# Crystals that contain fluorine: band gaps

For 6 crystals that contain fluorine, the band gaps were calculated in ABINIT 10.8.3 at the PBE+D3(BJ) level and are listed in the table. The crystal structures were relaxed beforehand with PBEsol. Unlike the other columns, the mean atomic mass needs no calculation and follows from the formula.

| crystal | structure | mean atomic mass (u) | band gap (eV) |
|---|---|---|---|
| CaF2 | fluorite | 26 | 7.5 |
| MgF2 | fluorite | 21 | 6.5 |
| CsRbClF | P4/mmm | 68 | 4.6 |
| MgCdF4 | P4/mmm | 35 | 4.0 |
| CdF2 | fluorite | 50 | 3.1 |
| CsAgClF | P4/mmm | 74 | 0.9 |

Of all entries, CaF2 reaches the largest band gap with 7.5 eV, while CsAgClF stays at 0.9 eV, the smallest value listed. There is a general tendency for the band gap to be smaller in crystals where the mean atomic mass is higher. CaF2 goes against this tendency. Its mean atomic mass is higher than that of MgF2 (26 u against 21 u), yet its band gap is larger (7.5 eV against 6.5 eV).